Table 1 lists the effective electron mass and band gap of 14 crystals of four elements. I calculated all values with PBEsol in FLEUR. I took the crystal structures from earlier relaxations performed with PBE.

```
crystal    structure  electron mass (mₑ)  band gap (eV)
Mg2SiSnO6         R3               0.361           3.31
CsKTeCl6       F-43m               0.673           2.61
TiSnPb2O6      Fm-3m               0.293           2.47
AlGaInN3        P3m1               0.267           1.18
SnPbTeS           Pm               0.391           0.41
Cs2YAgCl6      Fm-3m               0.391           3.55
YSc4Al2N7       C2/m               0.285           0.34
LaLuAl2O6      I-42m               0.728           3.77
AlInCdO4         R3m               0.201           0.86
Ba2ClOF         Cmme               0.487           3.05
Ca2MgCdF8       Pmm2               0.605           4.64
Zn2CdHgS4       P3m1               0.091           0.56
Sc2AlInN4       Pmmm               0.256           0.80
Rb2CdHgF6      Fm-3m               0.403           1.56
```

Crystals with a larger band gap tend to have a larger effective electron mass as well, although the trend is not strict. The trend breaks down for AlGaInN3 relative to SnPbTeS. Its band gap is larger, at 1.18 eV against 0.41 eV, but its effective electron mass is smaller, at 0.267 mₑ against 0.391 mₑ. The 3 crystals that contain indium have a mean effective electron mass of 0.241 mₑ, compared with 0.428 mₑ for the remaining ones.